This table holds calculated net spin moment per atom and formation energy for 11 crystals of space group C2 that contain oxygen. The calculations were done in VASP 6.6.1 at the PBE level.

```
crystal       net moment per atom (μB)  formation energy (eV/atom)
AlFeN2O8                         0.417                     -0.6468
Ti3Pb3S2O2                       0.110                     -0.9812
Ti3Sn3S2O2                       0.119                     -1.0226
K4IrRuO6                         0.115                     -1.1090
Na4IrRuO6                        0.249                     -1.2823
MnZnSb2O7                        0.453                     -1.3117
V2AuRuO7                         0.091                     -1.6043
V2MnAuO7                         0.364                     -1.8046
Li8V2SbAsO12                     0.167                     -1.9829
V2MnFeO7                         0.818                     -1.9935
Li4VSbO6                         0.167                     -1.9971
```

In this table, the net spin moment per atom and the formation energy show no clear relation. The 5 crystals that contain vanadium have a mean formation energy of -1.8765 eV/atom. For the others, the mean is -1.0589 eV/atom. The formation energy ranges from -1.9971 eV/atom for Li4VSbO6 to -0.6468 eV/atom for AlFeN2O8.